The table lists the change in volume per atom, density of states near the Fermi level, distance to the site's neighbours and substitution energy of 7 point defects in crystals that contain oxygen. All values were calculated with r2SCAN in the unnamed code.

```
crystal    crystal structure                                                            defect  change in volume (%)  DOS within 0.4 eV of the Fermi level (states/eV per atom)  mean distance to neighbours (Å)  substitution energy (eV)
CaCu2O3                 Pmmn                                        Sr-doped, cell of 48 atoms                  1.05                                                        0.3                            2.530                      0.34
CsO2                  I4/mmm  F-doped, −2% biaxial strain in the (001) plane, cell of 24 atoms                  0.38                                                        1.3                            1.492                     −1.13
HfTi2VO8                Cmm2                                        Cr-doped, cell of 24 atoms                  0.87                                                        0.0                            1.981                      2.90
Sr2Cu3O5                Cmmm                                         S-doped, cell of 40 atoms                  2.79                                                        0.3                            2.095                      2.33
IrO2                P4_2/mnm                                        Be-doped, cell of 24 atoms                 −3.31                                                        0.4                            1.890                     −2.24
LiInO                 P4/mmm                                         N-doped, cell of 24 atoms                  0.96                                                        0.2                            2.176                      4.51
Ba2TiRuO6              Fm-3m                                        Ta-doped, cell of 40 atoms                  1.11                                                        0.2                            1.984                     −0.14
```

- The range of change in volume per atom runs from −3.31 % for Be-doped IrO2 up to 2.79 % for S-doped Sr2Cu3O5.
- There is a clear tendency here. Where the change in volume per atom is larger, the distance to the site's neighbours is usually larger too.
- S-doped Sr2Cu3O5 and Sr-doped CaCu2O3 go against this. S-doped Sr2Cu3O5 has the larger change in volume per atom (2.79 % against 1.05 %), yet its distance to the site's neighbours is smaller (2.095 Å against 2.530 Å).
- Ta-doped Ba2TiRuO6 and N-doped LiInO are another exception. Ta-doped Ba2TiRuO6 has the larger change in volume per atom (1.11 % against 0.96 %), yet its distance to the site's neighbours is smaller than that of N-doped LiInO: 1.984 Å against 2.176 Å.

The defects are neutral. Their energies are for atoms exchanged with the pure elements.